**Survey of crystals of space group Fm-3m with respect to maximum atomic spin moment and band gap**

The table below lists the maximum atomic spin moment and band gap of 6 crystals of space group Fm-3m, calculated with HSE06@PBE in GPAW. The atomic positions and cell parameters were fixed at the result of a preceding relaxation with r2SCAN. Unlike the other columns, the mean atomic mass is derived from the formula alone and was not calculated.

| crystal | max. spin moment of an atom (μB) | band gap (eV) | mean atomic mass (u) |
|---|---|---|---|
| Cs2TlMoF6 | 2.45 | 3.5 | 68.01 |
| K3MoCl6 | 2.34 | 3.4 | 42.59 |
| K3MoBr6 | 2.34 | 3.3 | 69.27 |
| K3MoF6 | 2.46 | 3.1 | 32.72 |
| K3MoI6 | 2.33 | 2.8 | 97.46 |
| K2ReBr6 | 2.20 | 2.4 | 82.65 |

Of the crystals in the table, K3MoF6 has the largest maximum atomic spin moment at 2.46 μB, and K2ReBr6 the smallest at 2.20 μB. Crystals with a larger maximum atomic spin moment tend to have a lower mean atomic mass, although the relation is not strict. One departure from the trend concerns Cs2TlMoF6 and K3MoCl6. With a maximum atomic spin moment of 2.45 μB, Cs2TlMoF6 lies above K3MoCl6 at 2.34 μB, but its mean atomic mass, 68.01 u, is higher than that of K3MoCl6, 42.59 u. With a maximum atomic spin moment of 2.34 μB, K3MoCl6 is close to K3MoI6 (2.33 μB). Their mean atomic masses, however, are clearly different: 42.59 u for K3MoCl6 and 97.46 u for K3MoI6.